### Electron affinity, surface energy and ionisation energy across films with (100) faces

Here 6 films with (100) faces appear with their electron affinity, surface energy and ionisation energy, each computed with r2SCAN+D4 using the unnamed code.

```
crystal,crystal structure,film,electron affinity (eV),surface energy (J/m²),ionisation energy (eV)
Ga5AsP3N(100),Imm2,7.5 Å,4.35,0.9,5.1
KAg2AsO4(100),I-42m,14.7 Å,4.55,0.5,5.4
Ga2AgAsSe2(100),I-4m2,8.0 Å,4.50,0.6,4.5
CaH2(100),Pnma,11.8 Å,2.03,0.7,5.7
MgZn4O5(100),C2/m,13.0 Å,4.74,2.5,4.8
Ba2Cu2O3(100),C2/m,12.9 Å,1.36,0.6,3.5
```

The surface energy peaks at 2.5 J/m² for MgZn4O5(100) and bottoms out at 0.5 J/m² for KAg2AsO4(100). Across these crystals, the surface energy does not follow the electron affinity in any clear way.